## Calculated electron affinity, minimum direct gap and ionisation energy of films with (100) faces

The table below gives the electron affinity, minimum direct gap and ionisation energy of 8 films with (100) faces, all calculated with PW91 in SIESTA 5.4.2. The crystal structures themselves come from an earlier relaxation with PBE.

```
crystal,crystal structure,film,electron affinity (eV),minimum direct gap (eV),ionisation energy (eV)
BaLi2Si(100),Pmmn,9.3 Å,2.00,0.5,2.42
Mg5ZnO6(100),C2/m,9.0 Å,2.52,1.7,4.21
Si2PbC3(100),Imm2,6.5 Å,4.68,0.6,4.94
SiGe2(100),Pmn2_1,"4.0 Å, H-capped",2.89,2.2,5.05
GaTlTeSe(100),P4/mbm,12.7 Å,4.75,0.8,5.44
Ga2InN3(100),Cmc2_1,10.0 Å,4.82,1.3,6.05
HfO2(100),Pca2_1,5.3 Å,3.06,4.0,7.10
HfGeO4(100),Cmmm,16.5 Å,6.96,0.8,7.71
```

Of all the crystals here, HfGeO4(100) has the highest ionisation energy (7.71 eV) and BaLi2Si(100) the lowest (2.42 eV). There is a general tendency for the ionisation energy to be higher where the electron affinity is larger. GaTlTeSe(100) has a larger electron affinity than HfO2(100) (4.75 eV against 3.06 eV), but its ionisation energy, 5.44 eV, is lower than that of HfO2(100), 7.10 eV.